## Table of effective hole mass and band gap for crystals of space group R3m

PBE calculations in SIESTA give the effective hole mass and band gap shown below for 13 crystals of space group R3m. Relaxation of the structures was done earlier with PBEsol. Unlike the other columns, the mean atomic mass follows from the formula alone.

```
crystal      hole mass (mₑ)  mean atomic mass (u)  band gap (eV)
AlGa4Sb5               0.05                    91           0.30
Al2In3P5               0.25                    55           1.26
Hg3PbS4                0.35                   117           0.51
Y2Al2InN5              0.63                    42           0.66
Y2GaInN4               0.64                    52           1.05
Zn3In2O6               0.86                    47           0.77
Zn3Ga2O6               1.04                    39           1.18
Sc2Zn3O6               1.10                    35           2.24
Zn2Al2CdO6             1.18                    36           0.69
MgAl3GaCdO8            1.19                    30           3.20
Zn3Al2O6               1.34                    31           1.86
CaZr2PbO6              1.65                    53           3.65
MgAlInO4               2.56                    33           2.63
```

The effective hole mass spans from 0.05 mₑ for AlGa4Sb5 to 2.56 mₑ for MgAlInO4. Where the band gap is larger, the effective hole mass is usually larger too. This does not hold for Al2In3P5 and Zn2Al2CdO6. Although Al2In3P5 has the larger band gap (1.26 eV against 0.69 eV), its effective hole mass of 0.25 mₑ is smaller than the 1.18 mₑ of Zn2Al2CdO6. The series Zn3Al2O6 1.34 mₑ, Zn3Ga2O6 1.04 mₑ, Zn3In2O6 0.86 mₑ shows an effective hole mass that falls at every step down the group. Mean effective hole mass: 1.36 mₑ for the 8 crystals that contain oxygen, 0.38 mₑ for the others.